For 11 crystals that contain platinum, the elastic constant C11, shear modulus, elastic constant C44 and transverse speed of sound were calculated with PBE using Quantum ESPRESSO 7.5, and the results are given below.

| crystal | structure | C11 (GPa) | shear modulus (GPa) | C44 (GPa) | transverse speed of sound (km/s) |
|---|---|---|---|---|---|
| Ga2Pt | antifluorite | 130.25 | 22 | 26.9 | 1.5 |
| AuPt | R-3m | 293.19 | 46 | 28.0 | 1.5 |
| MnPtSb | half-Heusler | 136.90 | 29 | 37.8 | 1.7 |
| LiIn2Pt | Heusler | 100.67 | 30 | 51.1 | 1.7 |
| LiPt | CsCl type | 146.80 | 47 | 67.6 | 1.9 |
| CaPt2 | cubic Laves | 197.71 | 60 | 70.7 | 2.2 |
| Al2Pt | antifluorite | 172.25 | 39 | 44.6 | 2.2 |
| NaPt2 | cubic Laves | 194.49 | 69 | 82.8 | 2.3 |
| ScPt3 | Cu3Au type | 292.89 | 95 | 116.1 | 2.4 |
| PtAs2 | Pa-3 | 293.81 | 84 | 67.1 | 2.9 |
| Be5Pt | F-43m | 397.43 | 161 | 155.0 | 4.6 |

As a tendency, the shear modulus grows with the transverse speed of sound across these crystals. Against this tendency, MnPtSb combines a higher transverse speed of sound than AuPt (1.7 km/s against 1.5 km/s) with a shear modulus that is lower (29 GPa against 46 GPa).